**Computed effective electron mass and mean nearest-neighbour distance for crystals of space group P4/mmm**

What follows is a table of 7 crystals of space group P4/mmm with their effective electron mass and mean nearest-neighbour distance, each value calculated with PW91 in SIESTA.

```
crystal,electron mass (mₑ),mean nearest-neighbour distance (Å)
ZrAl2PbO6,0.71,2.0069
MgZrAl2O6,0.69,1.9710
Ba2HfTiO6,0.69,2.1910
KLaHf2O6,0.63,2.2259
CaZrAl2O6,0.62,1.9868
SrZrAl2O6,0.62,1.9989
Sr2TaAlO6,0.42,2.1060
```

Of all the crystals in the table, KLaHf2O6 has the largest mean nearest-neighbour distance, at 2.2259 Å, while MgZrAl2O6 has the smallest, at 1.9710 Å. As far as this table goes, the mean nearest-neighbour distance shows no clear dependence on the effective electron mass.